## Crystals that contain lead: effective electron mass and band gap

We use FLEUR to calculate, with LDA (VWN), the effective electron mass and band gap of 6 crystals that contain lead. The table collects the results. All structures here are relaxed beforehand with PBE. The formula fixes the mean atomic mass, so no calculation enters it.

| crystal | electron mass (mₑ) | band gap (eV) | mean atomic mass (u) |
|---|---|---|---|
| Mg3PbF8 (Pm-3m) | 0.8 | 4.0 | 36.01 |
| Sr3PbF8 (Pm-3m) | 1.0 | 5.0 | 51.84 |
| FePb2H6 (Fm-3m) | 0.6 | 0.7 | 52.92 |
| Cs2HgPbF6 (P4/mmm) | 0.5 | 0.4 | 78.76 |
| PbCl2 (rutile) | 0.6 | 2.9 | 92.70 |
| PbBrCl (Cmmm) | 0.3 | 2.5 | 107.52 |

We find the largest band gap for Sr3PbF8, at 5.0 eV, and the smallest band gap for Cs2HgPbF6, at 0.4 eV. Where the band gap is larger, the effective electron mass tends to be larger too. The tendency fails for PbBrCl against FePb2H6: the band gap of PbBrCl is larger (2.5 eV versus 0.7 eV), and still its effective electron mass is smaller (0.3 mₑ versus 0.6 mₑ).